### Elastic constant C12 and volume per atom for a set of crystals of two elements

Calculations with PBEsol in CP2K give the elastic constant C12 and volume per atom for each of the 9 crystals of two elements in the table.

```
crystal,C12 (GPa),volume per atom (Å³)
LaSb (rock salt),14,34.222
SrGa2 (P6/mmm),28,25.183
ZnTe (wurtzite),37,28.548
SiGe2 (P3m1),38,22.534
ZnTe (zinc blende),40,28.456
BSb (zinc blende),56,18.445
RuSn2 (I4/mcm),74,20.157
NiSn (CsCl type),96,16.622
TiC (zinc blende),164,12.921
```

On the whole, the volume per atom and the elastic constant C12 move in opposite directions: where the volume per atom is larger, the elastic constant C12 is mostly lower. Not every pair follows the tendency. ZnTe (wurtzite) has the larger volume per atom (28.548 Å³, compared with 25.183 Å³ for SrGa2), yet its elastic constant C12 is higher (37 GPa, compared with 28 GPa). The volume per atom ranges from 12.921 Å³ for TiC to 34.222 Å³ for LaSb.